### Computed effective hole mass, effective electron mass and band gap for crystals that contain sulfur

The effective hole mass, effective electron mass and band gap shown here for 14 crystals that contain sulfur come from WC calculations run in SIESTA 5.4.2. For the structures, we relied on a prior relaxation with PBE.

| crystal | structure | hole mass (mₑ) | electron mass (mₑ) | band gap (eV) |
|---|---|---|---|---|
| Zn2PbSeS2 | P3m1 | 1.812 | 1.23 | 0.383 |
| CrAl3Cd2S8 | R-3m | 1.207 | 0.59 | 1.319 |
| In8TeSeS6 | Cm | 0.810 | 0.43 | 1.201 |
| Ba2LaNbS6 | C2/m | 1.363 | 0.43 | 0.631 |
| Mg6ZnS7 | R-3m | 0.881 | 0.39 | 1.885 |
| CrAlCdS4 | Imma | 0.986 | 0.37 | 1.024 |
| AlGaS3 | Cc | 1.538 | 0.31 | 2.071 |
| BaPbSeS | R3m | 0.406 | 0.24 | 1.662 |
| Al2Ga2Se3S3 | P1 | 1.377 | 0.23 | 1.610 |
| Mg3TeSeS | P3m1 | 0.460 | 0.20 | 1.404 |
| Hf3TiS8 | P-4m2 | 0.271 | 0.16 | 0.297 |
| Pb3SeS2 | Imm2 | 0.145 | 0.15 | 0.457 |
| MgCd4TeS4 | I-4m2 | 0.569 | 0.11 | 0.589 |
| Zn2CdSeS2 | P3m1 | 0.332 | 0.11 | 0.569 |

In most cases, the crystals with a larger effective hole mass also show a larger effective electron mass. Al2Ga2Se3S3 and In8TeSeS6 go against the trend. With 1.377 mₑ against 0.810 mₑ, Al2Ga2Se3S3 has the larger effective hole mass, yet its effective electron mass of 0.23 mₑ is smaller than the 0.43 mₑ of In8TeSeS6. For the 3 crystals that contain zinc, the mean effective electron mass comes to 0.58 mₑ. The remaining crystals average 0.29 mₑ.